The table lists the band gap, volume per atom and density of 14 crystals that contain hydrogen, calculated with LDA in the unnamed code.

| crystal | band gap (eV) | volume per atom (Å³) | density (g/cm³) |
|---|---|---|---|
| NiH (rock salt) | 0.0 | 6.00 | 8.26 |
| TiH (rock salt) | 0.0 | 8.64 | 4.70 |
| Ni2H (CdI2 type) | 0.0 | 7.35 | 8.92 |
| TiH2 (I4/mmm) | 0.0 | 6.80 | 4.06 |
| VH2 (fluorite) | 0.0 | 5.88 | 4.99 |
| NaH (CsCl type) | 0.6 | 11.86 | 1.68 |
| CsH (R-3m) | 1.7 | 27.84 | 3.99 |
| CsH (zinc blende) | 2.4 | 37.67 | 2.95 |
| RbH (rock salt) | 2.4 | 24.27 | 2.96 |
| LiH (rock salt) | 2.5 | 7.46 | 0.88 |
| RbCaH3 (cubic perovskite) | 2.8 | 17.01 | 2.51 |
| HC2Cl5 (Pnma) | 4.3 | 18.98 | 2.21 |
| BH3 (P2_1/c) | 4.5 | 7.49 | 0.77 |
| NaHF2 (R-3m) | 6.9 | 10.98 | 2.35 |

In most cases the band gap is smaller where the density is higher. RbCaH3 deviates from this trend: its density (2.51 g/cm³) exceeds that of NaH (1.68 g/cm³), yet its band gap (2.8 eV) is larger than that of NaH (0.6 eV).